Computed ionisation energy and minimum direct gap of films that contain selenium

The table below lists the ionisation energy and minimum direct gap of 8 films that contain selenium, calculated with TASK in VASP. The geometries used here come from an earlier relaxation with HSE06.

```
crystal           crystal structure    film  ionisation energy (eV)  minimum direct gap (eV)
MgSnPbSe3(11-20)               P3m1   6.2 Å                    4.50                    1.313
Cd4HgTe4Se(010)                Imm2  11.4 Å                    5.47                    1.556
CuBSe2(110)                   I-42d   7.4 Å                    5.06                    1.724
MgSn2Pb2Se5(100)               Imm2   8.3 Å                    4.45                    1.940
SrAlGaSe4(100)               P4/nbm  11.5 Å                    6.43                    3.236
AlCdAsSe(11-20)                 R3m   4.1 Å                    6.03                    3.563
ZnAlAsSe(11-20)                 R3m   4.0 Å                    6.11                    3.768
Mg2CdSe3(010)                    Cc  12.7 Å                    6.54                    3.793
```

The minimum direct gap ranges from 1.313 eV for MgSnPbSe3(11-20) to 3.793 eV for Mg2CdSe3(010). On the whole, the minimum direct gap follows the ionisation energy: where the ionisation energy is higher, the minimum direct gap is usually larger too. Compare Cd4HgTe4Se(010) with MgSn2Pb2Se5(100). The ionisation energy is 5.47 eV for Cd4HgTe4Se(010) and 4.45 eV for MgSn2Pb2Se5(100), so it is higher for Cd4HgTe4Se(010), yet the minimum direct gap of Cd4HgTe4Se(010), 1.556 eV, is smaller than the 1.940 eV of MgSn2Pb2Se5(100).